The table below gives the net spin moment per atom, formation energy and mean nearest-neighbour distance of 14 crystals that contain vanadium, calculated with PBE+D3(BJ) in the unnamed plane-wave code. The mean atomic mass listed here requires no calculation beyond averaging the atomic masses in the formula.

```
crystal   structure  mean atomic mass (u)  net moment per atom (μB)  formation energy (eV/atom)  mean nearest-neighbour distance (Å)
VAsCl          Amm2                 53.77                       0.0                     -0.4920                                2.473
VBiP2Br2         Pm                 80.28                       0.0                     -0.2587                                2.482
ZrHf2VS8      P-3m1                 62.97                       0.1                     -1.4579                                2.503
Zr3VSe7S       P3m1                 75.79                       0.1                     -1.1844                                2.617
VSn2S6        P-3m1                 53.41                       0.1                     -0.6112                                2.509
VPt3Se7S       P3m1                101.75                       0.1                     -0.4467                                2.499
VSnS4          C2/m                 49.65                       0.1                     -0.6514                                2.408
Nb3VS8         Pmm2                 48.84                       0.2                     -1.1170                                2.428
VSnS4          P3m1                 49.65                       0.2                     -0.6607                                2.470
VSnSe4         P3m1                 80.92                       0.2                     -0.4325                                2.610
VSnTe4         P3m1                113.34                       0.2                     -0.1349                                2.832
ScVI6         P-31m                107.16                       0.2                     -1.1537                                2.775
V2TeSeS2       P3m1                 62.10                       0.3                     -0.7235                                2.434
VFeSe2S2      P-6m2                 54.81                       0.4                     -0.5404                                2.367
```

The mean nearest-neighbour distance ranges from 2.367 Å for VFeSe2S2 up to 2.832 Å for VSnTe4. On balance, a higher mean atomic mass goes with a larger mean nearest-neighbour distance in this set.

VFeSe2S2 and VSnS4 (P3m1) illustrate an exception: the mean atomic mass of VFeSe2S2 (54.81 u) is higher than that of VSnS4 (P3m1) (49.65 u), but the mean nearest-neighbour distance of VFeSe2S2 (2.367 Å) is smaller than that of VSnS4 (P3m1) (2.470 Å). Likewise, VBiP2Br2 has a higher mean atomic mass than VSn2S6 (80.28 u and 53.41 u respectively), whereas its mean nearest-neighbour distance, at 2.482 Å, is smaller than that of VSn2S6, at 2.509 Å.